### Computed defect formation energy and density of states near the Fermi level for point defects in crystals that contain ruthenium

Listed below are the defect formation energy and density of states near the Fermi level of 7 point defects in crystals that contain ruthenium, as calculated in GPAW 26.7.0 with PBE.

<table>
<tr><th>crystal</th><th>crystal structure</th><th>defect</th><th>defect formation energy (eV)</th><th>DOS within 0.4 eV of the Fermi level (states/eV per atom)</th></tr>
<tr><td>Ru2B3</td><td>P6_3/mmc</td><td>H interstitial, cell of 41 atoms</td><td>1.3</td><td>0.23</td></tr>
<tr><td>Al12CoRu</td><td>Amm2</td><td>Al vacancy (next to 9 Al and 2 Ru), cell of 27 atoms</td><td>0.9</td><td>0.32</td></tr>
<tr><td>LiGa4Ru</td><td>P4/mmm</td><td>Ga vacancy, cell of 23 atoms</td><td>1.2</td><td>0.37</td></tr>
<tr><td>Al6Co5Ru</td><td>P4/mmm</td><td>Al-on-Co antisite (site 2 of 3), cell of 24 atoms</td><td>1.4</td><td>0.46</td></tr>
<tr><td>Ir3RuO8</td><td>Cmmm</td><td>O vacancy (site 2 of 3), cell of 23 atoms</td><td>3.4</td><td>0.50</td></tr>
<tr><td>Ru3PbO8</td><td>Cmmm</td><td>O vacancy (next to 1 O, 1 Pb and 2 Ru), cell of 23 atoms</td><td>2.0</td><td>0.68</td></tr>
<tr><td>ScRu2</td><td>P6_3/mmc</td><td>Ru vacancy (site 1 of 2), cell of 35 atoms</td><td>1.6</td><td>1.05</td></tr>
</table>

Among these crystals, the density of states near the Fermi level is highest for the Ru vacancy in ScRu2 (1.05 states/eV per atom) and lowest for the H interstitial in Ru2B3 (0.23 states/eV per atom). A tendency can be observed for the defect formation energy to be higher in crystals whose density of states near the Fermi level is higher, though not without exceptions. The tendency does not hold for the Ru vacancy in ScRu2 and the O vacancy in Ir3RuO8. The density of states near the Fermi level is 1.05 states/eV per atom for the Ru vacancy in ScRu2 and 0.50 states/eV per atom for the O vacancy in Ir3RuO8, but the defect formation energy of the Ru vacancy in ScRu2, 1.6 eV, is lower than the 3.4 eV of the O vacancy in Ir3RuO8. The defects considered are neutral. Their energies are given for atoms exchanged with the pure elements.